## Computed values of volume per atom, density and density of states near the Fermi level for crystals of space group I4/mmm

For 18 crystals of space group I4/mmm, the volume per atom, density and density of states near the Fermi level given below were calculated with PBE, using SIESTA.

```
crystal     volume per atom (Å³)  density (g/cm³)  DOS within 0.2 eV of the Fermi level (states/eV per atom)
Ru2Mo                     14.601           11.300                                                        1.3
CuRuW2                    14.576           15.160                                                        0.8
BaNi2P2                   18.593            5.656                                                        0.7
TaAl2Ni                   14.724            8.278                                                        0.7
V4Zn5                     13.750            7.121                                                        0.7
Al3W                      15.316            7.177                                                        0.7
Na3In                     30.219            2.525                                                        0.6
LaRh2Si2                  17.832            7.466                                                        0.6
Sr2IrO4                   14.160            7.228                                                        0.5
Al2CoRu                   12.728            6.979                                                        0.5
Ti3Ru2                    15.107            7.600                                                        0.5
Sr2CuI2Cl4                34.189            3.424                                                        0.4
Li2Zn                     15.932            2.754                                                        0.4
CsMn2B2                   19.768            4.442                                                        0.3
Mg2Zn                     19.522            3.232                                                        0.3
Zn3Ge                     16.005            6.971                                                        0.3
CaCu2Si2                  16.528            4.488                                                        0.3
LaCu2Si2                  17.246            6.204                                                        0.3
```

The density tends to fall as the volume per atom rises across the table. BaNi2P2 and Li2Zn are one exception. BaNi2P2 has the larger volume per atom of the two, 18.593 Å³ compared with 15.932 Å³, while its density, 5.656 g/cm³, is higher than that of Li2Zn, 2.754 g/cm³. Li2Zn has the smaller volume per atom, yet BaNi2P2 is denser. The reason is the heavier average atom of BaNi2P2, 63.3 u as against 26.4 u. The volumes here were calculated with PBE, which typically yields values slightly above the measured ones and hence slightly low densities.